The estimated Vickers hardness, transverse speed of sound and volume per atom of crystals that contain indium

The table below lists the estimated Vickers hardness, transverse speed of sound and volume per atom of 7 crystals that contain indium, all calculated with PBEsol in the unnamed code.

```
crystal         structure  estimated Vickers hardness (GPa)  transverse speed of sound (km/s)  volume per atom (Å³)
InSb          zinc blende                              3.15                               1.9                  34.6
In6SbAs5             P3m1                              3.68                               2.1                  29.2
Ga3In3Sb2As4           Cm                              4.28                               2.3                  27.4
Ga3In3SbAs5            Cm                              4.59                               2.3                  26.4
Al3InBAs5             R3m                              5.49                               2.9                  22.0
AlIn2BP4               Cm                              6.26                               3.2                  20.1
Ga3In2AsN4             P1                              9.68                               3.2                  14.7
```

If we separate the 4 crystals that contain antimony from the rest, the mean transverse speed of sound is 2.1 km/s in the first group and 3.1 km/s in the second. On the whole, the transverse speed of sound is higher where the estimated Vickers hardness is higher. This is a tendency, not a strict law.